## Computed elastic constant C44, Poisson's ratio and transverse speed of sound for crystals that contain barium

The table below gives the elastic constant C44, Poisson's ratio and transverse speed of sound of 14 crystals that contain barium, all calculated with PET-MAD-S 1.6 in UPET 0.3.1.

```
crystal,structure,C44 (GPa),Poisson's ratio,transverse speed of sound (km/s)
BaLiH3,cubic perovskite,47.8,0.07,3.30
BaHfNCl,R3m,31.8,0.22,2.38
BaTiO3,cubic perovskite,125.7,0.22,4.34
Ba2Hf2H3N3,P-4m2,65.7,0.24,2.98
Ba2VInO6,P4/mmm,85.0,0.24,3.70
BaSi2,P4_332,38.3,0.25,2.76
Ba4CdHgSn2,R-3m,15.7,0.25,1.68
Ba2Li2CS,P-6m2,24.6,0.26,2.29
Ba3GeSe4,Pm-3m,16.2,0.27,2.21
Ba2HfSe4,I4/mmm,18.9,0.28,2.08
BaSrF4,P4/mmm,32.2,0.29,2.64
BaAl4Si3,P4/mmm,19.9,0.32,2.54
Ba2Na2CS,P-6m2,21.3,0.32,1.86
BaRh2Sb2,I4/mmm,22.9,0.33,1.64
```

If you compare two crystals, the one with the higher transverse speed of sound usually has the higher elastic constant C44 as well. The trend breaks down for Ba3GeSe4 and BaRh2Sb2. Although Ba3GeSe4 has the higher transverse speed of sound of the two (2.21 km/s and 1.64 km/s), its elastic constant C44 is lower than that of BaRh2Sb2 (16.2 GPa and 22.9 GPa). The transverse speed of sound ranges from 1.64 km/s for BaRh2Sb2 up to 4.34 km/s for BaTiO3.